# Values of formation energy, lattice parameter c and maximum atomic spin moment for crystals of space group P6_3/mcm that contain antimony

Calculated formation energy, lattice parameter c and maximum atomic spin moment are given here for 13 crystals of space group P6_3/mcm that contain antimony. The method is PBE, and the program is VASP. Mean atomic masses come from the chemical formula alone.

```
crystal      formation energy (eV/atom)  c (Å)  max. spin moment of an atom (μB)  mean atomic mass (u)
Li8NiSb3                          −0.44   8.09                               0.4                  40.0
V5Sb3P                            −0.12   5.57                               0.6                  72.3
Ti5CoSb3                          −0.49   5.45                               0.0                  73.7
V5CoSb3                            0.03   5.20                               0.4                  75.4
Sc3Mn2Sb3                         −0.46   5.64                               3.3                  76.3
Zr3Fe2Sb3P                        −0.45   5.69                               2.6                  86.8
Zr3Ti2NiSb3                       −0.65   5.66                               0.0                  88.2
Y5CoSb3                           −0.81   6.45                               0.3                  96.5
Zr5FeSb3                          −0.63   5.79                               1.6                  97.5
Zr5NiSb3                          −0.72   5.82                               0.0                  97.8
Zr5CoSb3                          −0.68   5.80                               0.0                  97.8
La5CoSb3                          −0.87   6.84                               0.0                 124.3
Hf5NiSb3                          −0.52   5.74                               0.0                 146.3
```

The formation energy ranges from −0.87 eV/atom for La5CoSb3 to 0.03 eV/atom for V5CoSb3. The formation energy and the mean atomic mass tend to move in opposite directions in this table. One exception is Hf5NiSb3. Its formation energy of −0.52 eV/atom exceeds the −0.81 eV/atom of Y5CoSb3. Its mean atomic mass, 146.3 u, is nevertheless higher than the 96.5 u of Y5CoSb3.